Distance to the site's neighbours, substitution energy and change in volume per atom of point defects in crystals that contain indium from calculation

Using VASP, we computed the distance to the site's neighbours, substitution energy and change in volume per atom of 14 point defects in crystals that contain indium at the r2SCAN+D3(BJ) level. The results are listed in the table.

<table>
<tr><th>crystal</th><th>crystal structure</th><th>defect</th><th>mean distance to neighbours (Å)</th><th>substitution energy (eV)</th><th>change in volume (%)</th></tr>
<tr><td>GaIn3Te2Se2</td><td>P3m1</td><td>Sb-doped, cell of 32 atoms</td><td>2.812</td><td>1.478</td><td>-0.8</td></tr>
<tr><td>GaInTeSe</td><td>R3m</td><td>Sb-doped, cell of 28 atoms</td><td>2.611</td><td>1.230</td><td>-0.9</td></tr>
<tr><td>InSe</td><td>P-6m2</td><td>Bi-doped, cell of 32 atoms</td><td>2.862</td><td>2.267</td><td>1.2</td></tr>
<tr><td>In2TeSe</td><td>P6_3mc</td><td>Pb-doped, cell of 32 atoms</td><td>2.969</td><td>1.175</td><td>0.8</td></tr>
<tr><td>GaInSeS</td><td>R3m</td><td>I-doped, cell of 32 atoms</td><td>2.970</td><td>1.577</td><td>2.7</td></tr>
<tr><td>GaIn2SeS3</td><td>P3m1</td><td>Cd-doped, cell of 28 atoms</td><td>2.702</td><td>-0.923</td><td>-0.9</td></tr>
<tr><td>InSbTe2Se</td><td>R3m</td><td>I-doped, cell of 35 atoms</td><td>3.299</td><td>-0.270</td><td>0.8</td></tr>
<tr><td>Zn3In2S6</td><td>P3m1</td><td>Cu-doped, cell of 33 atoms</td><td>2.295</td><td>0.913</td><td>-0.4</td></tr>
<tr><td>GaInSe2</td><td>P3m1</td><td>Bi-doped, cell of 32 atoms</td><td>2.904</td><td>2.276</td><td>1.5</td></tr>
<tr><td>In2SeS</td><td>Pm</td><td>Sb-doped, cell of 32 atoms</td><td>2.761</td><td>2.195</td><td>1.6</td></tr>
<tr><td>InSiTe3</td><td>P-31m</td><td>Cd-doped, cell of 30 atoms</td><td>3.032</td><td>0.684</td><td>-0.7</td></tr>
<tr><td>Ga3InS4</td><td>P3m1</td><td>Cl-doped, cell of 32 atoms</td><td>2.727</td><td>0.639</td><td>0.2</td></tr>
<tr><td>Ga3InSe4</td><td>P3m1</td><td>Bi-doped, cell of 32 atoms</td><td>2.692</td><td>2.285</td><td>1.1</td></tr>
<tr><td>GaIn3Se4</td><td>P3m1</td><td>Zn-doped, cell of 32 atoms</td><td>2.523</td><td>0.475</td><td>-1.2</td></tr>
</table>

A higher substitution energy is, for most of the crystals, accompanied by a larger change in volume per atom. Comparing Sb-doped GaInTeSe and I-doped InSbTe2Se shows a deviation from this behaviour, since Sb-doped GaInTeSe combines a higher substitution energy (1.230 eV against -0.270 eV) with a change in volume per atom that is smaller (-0.9 % against 0.8 %). Of all entries, the substitution energy is highest for Bi-doped Ga3InSe4, at 2.285 eV, and lowest for Cd-doped GaIn2SeS3, at -0.923 eV. All defects considered are neutral, with energies given for atoms exchanged with the pure elements.